Calculations with r2SCAN in VASP 6.6.1 were carried out for 10 crystals of three elements, and the resulting volume per atom and formation energy are collected below.

```
crystal   structure  volume per atom (Å³)  formation energy (eV/atom)
ZnSnO3         Amm2                 16.67                       -1.48
SrMoSe4      I4_1/a                 30.07                       -0.93
KClF4        I4/mcm                 16.46                       -1.57
AlGa2As3     Cmc2_1                 22.79                       -0.50
Ag2PdO2        Immm                 13.64                       -0.35
InAuS2        I-42d                 24.12                       -0.40
CdHgO2         R-3m                 16.65                       -0.84
Ti3Al8Mo       Amm2                 15.47                       -0.41
ZnSiAs2        Ama2                 21.63                       -0.22
Al3NiRh2      P-3m1                 12.83                       -0.96
```

Values of the volume per atom range from 12.83 Å³ for Al3NiRh2 to 30.07 Å³ for SrMoSe4. For the crystals listed, the volume per atom shows no clear dependence on the formation energy. A mean volume per atom of 15.65 Å³ is obtained for the 3 crystals that contain oxygen, compared with 20.48 Å³ for the rest.